We calculated elastic constant C12, elastic constant C44 and formation energy for 10 crystals that contain zinc with PBEsol, using VASP, and put the results in the table below. Just to be clear, the mean atomic mass comes from the formula, not from the calculations.

| crystal | structure | C12 (GPa) | C44 (GPa) | mean atomic mass (u) | formation energy (eV/atom) |
|---|---|---|---|---|---|
| Zn2HgS3 | I-4m2 | 38.61 | 36.0 | 71.3 | -0.58 |
| Y3Zn2Pd | P4/mmm | 57.66 | 42.5 | 84.0 | -0.54 |
| ZnSiN2 | P3m1 | 125.51 | 73.3 | 30.4 | -0.61 |
| MgZn2Te3 | P3m1 | 31.49 | 14.7 | 89.6 | -0.53 |
| ZnIn2Se4 | P-42m | 30.32 | 29.4 | 87.3 | -0.56 |
| MgZnPI | P3m1 | 39.14 | 6.5 | 61.9 | -0.45 |
| Zn3Cd3SeS5 | P3m1 | 52.32 | 18.9 | 64.4 | -0.67 |
| MgZn2CdSe4 | P3m1 | 43.95 | 16.2 | 72.9 | -0.75 |
| NbZn3 | Cu3Au type | 101.01 | 101.0 | 72.3 | -0.17 |
| HfZn2Ge | P4/mmm | 89.55 | 63.2 | 95.5 | -0.34 |

There's a general trend here: the higher the elastic constant C12, the higher the elastic constant C44, more or less. MgZnPI and ZnIn2Se4 don't follow the trend. The elastic constant C12 of MgZnPI is 39.14 GPa, that of ZnIn2Se4 30.32 GPa, yet MgZnPI has the lower elastic constant C44: 6.5 GPa against 29.4 GPa. Likewise, for Zn3Cd3SeS5 and Zn2HgS3 the elastic constant C12 is higher for Zn3Cd3SeS5 (52.32 GPa vs. 38.61 GPa), while the elastic constant C44 of Zn3Cd3SeS5 is lower, 18.9 GPa against 36.0 GPa. ZnSiN2 has the highest elastic constant C12 here, 125.51 GPa. At the other end is ZnIn2Se4, with 30.32 GPa. Take the 3 crystals that contain magnesium: mean elastic constant C12 38.19 GPa. The others: mean elastic constant C12 70.71 GPa.